The table lists lattice parameter a, minimum optical phonon frequency, maximum zone-centre phonon frequency without LO shift and minimum direct gap for 7 crystals with the wurtzite structure. I calculated every value with RPBE+D3, running VASP.

| crystal | a (Å) | min. optical phonon at Γ (cm⁻¹) | max. phonon at Γ, no LO shift (cm⁻¹) | minimum direct gap (eV) |
|---|---|---|---|---|
| CdSe | 4.37 | 25.9 | 177 | 0.765 |
| AlN | 3.11 | 234.8 | 723 | 4.229 |
| AlP | 3.87 | 102.0 | 433 | 2.500 |
| CdS | 4.18 | 39.5 | 284 | 1.349 |
| AlSb | 4.37 | 46.7 | 320 | 1.043 |
| CdTe | 4.66 | 13.9 | 137 | 0.813 |
| AlAs | 4.02 | 68.9 | 361 | 1.830 |

Ranking by minimum optical phonon frequency and ranking by maximum zone-centre phonon frequency without LO shift give the same list, with no exceptions. A mean minimum optical phonon frequency of 26.4 cm⁻¹ holds for the 3 crystals that contain cadmium, compared with 113.1 cm⁻¹ for the others. Down the group, the minimum optical phonon frequency decreases step by step: AlN 234.8 cm⁻¹, AlP 102.0 cm⁻¹, AlAs 68.9 cm⁻¹, AlSb 46.7 cm⁻¹.